Here we look at 16 crystals of space group R-3m. Their maximum atomic spin moment and Fermi velocity were calculated with PBEsol, using VASP, and are given in the table. Unlike the other columns, the mean atomic mass is taken from the formula and not from the calculations.

| crystal | max. spin moment of an atom (μB) | mean Fermi velocity (×10⁵ m/s) | mean atomic mass (u) |
|---|---|---|---|
| Co2RhIr | 1.51 | 3.533 | 103.25 |
| CoNiSe2 | 0.46 | 1.985 | 68.89 |
| FeAu | 2.79 | 3.763 | 126.41 |
| ZnCrTe2 | 3.20 | 4.367 | 93.14 |
| NaVO2 | 1.78 | 0.928 | 26.48 |
| CoNiRu2 | 1.00 | 3.491 | 79.94 |
| Fe3Co | 2.40 | 3.812 | 56.62 |
| CoNi | 1.60 | 3.414 | 58.81 |
| MnCo3 | 2.67 | 2.635 | 57.93 |
| KNdTe2 | 2.99 | 0.529 | 109.63 |
| Ce2AsP | 0.42 | 1.055 | 96.53 |
| SmLuTe2 | 5.58 | 1.083 | 145.13 |
| MnNiTe2 | 3.70 | 4.533 | 92.21 |
| Mn2PBr | 2.67 | 2.467 | 55.19 |
| NiAuO2 | 0.66 | 2.847 | 71.92 |
| ErNbO2 | 2.35 | 1.299 | 73.04 |

The Fermi velocity ranges from 0.529 ×10⁵ m/s for KNdTe2 up to 4.533 ×10⁵ m/s for MnNiTe2. Knowing the Fermi velocity of a crystal in this table does not tell us much about its maximum atomic spin moment.